Table of minimum direct gaps for crystals that contain zinc

This exercise uses calculated data for 8 crystals that contain zinc. The table gives minimum direct gaps, obtained with TPSS in VASP. The crystal structures were relaxed beforehand with PBE. The calculations do not produce the mean atomic mass. That value is fixed by the composition of each crystal.

| crystal | structure | mean atomic mass (u) | minimum direct gap (eV) |
|---|---|---|---|
| Zn3CdTe4 | R3m | 102.37 | 0.96 |
| ZnTl2Cl4 | P2_1 | 87.99 | 4.22 |
| Ca3Zn6BiAs3P2 | P31m | 67.21 | 0.42 |
| HfZn2PbO6 | R3 | 61.24 | 1.54 |
| HfZn2SnO6 | R3 | 52.40 | 2.60 |
| ZnS | P6_3mc | 48.72 | 2.24 |
| Y2ZnO4 | R3m | 43.88 | 2.42 |
| Zn4SiSnO8 | P2/m | 38.31 | 1.62 |

Plotting the minimum direct gap against the mean atomic mass would give a scattered picture. In this table the two show no clear connection. For ZnTl2Cl4 the minimum direct gap is 4.22 eV, the largest value in the table. For Ca3Zn6BiAs3P2 it is 0.42 eV, the smallest value.